Layer spacing, band gap and mean nearest-neighbour distance of sheets that contain bromine

Below are the layer spacing, band gap and mean nearest-neighbour distance for 9 sheets that contain bromine. All values come from PBE+D3(BJ) calculations that I ran in VASP 6.6.1.

| crystal | form | layer spacing (Å) | band gap (eV) | mean nearest-neighbour distance (Å) |
|---|---|---|---|---|
| MoAsBr | 4 layers | 6.514 | 0.0 | 2.572 |
| VAsBr | turned 180°, As over V | 6.277 | 0.0 | 2.507 |
| NiBrCl | turned 180°, Cl over Br | 6.390 | 0.4 | 2.444 |
| CdGeBr6 | 3 layers | 6.129 | 1.3 | 2.551 |
| Hf2IBrN2 | turned 180°, I over Hf | 10.086 | 0.6 | 2.415 |
| ZrTiBr2 | parallel, Br over a hollow | 9.348 | 0.0 | 2.686 |
| NiBr2 | turned 180°, Br over a deeper Br | 6.056 | 0.7 | 2.530 |
| NbBrN | 2 layers | 5.520 | 0.0 | 2.278 |
| Zn2AsBr | turned 180°, Br over Br | 6.749 | 0.0 | 2.447 |

Hf2IBrN2 has the largest layer spacing in the table, at 10.086 Å, and NbBrN the smallest layer spacing, at 5.520 Å. Knowing the band gap of a crystal in this set tells me little about its layer spacing.